### Calculated minimum optical phonon frequency and lattice parameter a for crystals with the hcp structure

For 8 crystals with the hcp structure, minimum optical phonon frequency and lattice parameter a were computed with optB88-vdW, using VASP, and are collected below.

| crystal | min. optical phonon at Γ (cm⁻¹) | a (Å) |
|---|---|---|
| Sn | 30 | 3.46 |
| In | 32 | 3.43 |
| Ir | 117 | 2.76 |
| Ti | 125 | 2.92 |
| Sc | 131 | 3.29 |
| Co | 151 | 2.49 |
| Os | 158 | 2.76 |
| Ru | 187 | 2.72 |

As a rule, though with exceptions, the minimum optical phonon frequency is lower in crystals whose lattice parameter a is larger. Not every pair follows the tendency. The lattice parameter a of Sc is larger than that of Ir (3.29 Å versus 2.76 Å), while its minimum optical phonon frequency of 131 cm⁻¹ is higher than the 117 cm⁻¹ of Ir. Looking down the lattice parameter a column, the values run from 2.49 Å for Co to 3.46 Å for Sn.